Each of the 9 lead-doped crystals in the table has been treated with r2SCAN+D3(BJ) in VASP, and the maximum gap near the Fermi level and substitution energy given there are the results of these calculations.

\begin{tabular}{lrrrr}
\hline
crystal & crystal structure & defect & max. gap near the Fermi level (eV) & substitution energy (eV) \\
\hline
ScAlSe3 & P3m1 & Pb-doped, cell of 35 atoms & 1.96 & 2.2 \\
GaSe & P-6m2 & Pb-doped, cell of 32 atoms & 0.32 & 2.0 \\
GaIn3Se3S & P3m1 & Pb-doped, cell of 32 atoms & 0.24 & 1.4 \\
BiSBr & Pnma & Pb-doped, cell of 24 atoms & 2.18 & 0.9 \\
BiSI & Pnma & Pb-doped, cell of 24 atoms & 2.05 & 0.7 \\
Sb2S3 & C2/m & Pb-doped, cell of 30 atoms & 1.12 & 0.0 \\
Sb2Te2Se & R-3m & Pb-doped, cell of 35 atoms & 0.26 & -0.4 \\
Sb2TeSe2 & R3m & Pb-doped, cell of 35 atoms & 0.56 & -0.5 \\
As2Te3 & R-3m & Pb-doped, cell of 35 atoms & 0.46 & -0.5 \\
\hline
\end{tabular}

Of the crystals listed, 3 contain tellurium. Their mean substitution energy is -0.5 eV, against 1.2 eV for the remainder. In this set, knowing the substitution energy of a crystal says little about its maximum gap near the Fermi level.

Here the defects carry no charge, and the energies assume that atoms are exchanged with the pure elements.